Computed band gap, interlayer binding energy and layer spacing of selected sheets that contain tellurium

This table reports calculated band gap, interlayer binding energy and layer spacing for 6 sheets that contain tellurium. The calculations used LDA in GPAW.

| crystal | form | band gap (eV) | binding energy of the two layers (J/m²) | layer spacing (Å) |
|---|---|---|---|---|
| CoTe2 | parallel, Te over Te | 0.00 | 0.4251 | 5.8540 |
| B2TeC | turned 180°, B over Te | 0.00 | 0.4346 | 6.0387 |
| WTeS | turned 180°, S over W | 0.18 | 0.2374 | 6.4715 |
| HfTeS | parallel, Te over S | 0.00 | 0.0998 | 6.8545 |
| MoTe2 | parallel, Te over Te | 1.10 | 0.0787 | 7.7672 |
| Sb2TeSe2 | turned 180°, Se over Se | 0.28 | 0.2636 | 9.6182 |

The data show a tendency for the band gap to be larger in crystals whose layer spacing is larger. HfTeS and WTeS run counter to this trend. The layer spacing is 6.8545 Å for HfTeS and 6.4715 Å for WTeS, whereas the band gap is 0.00 eV and 0.18 eV, so that the band gap of HfTeS is smaller despite its larger layer spacing.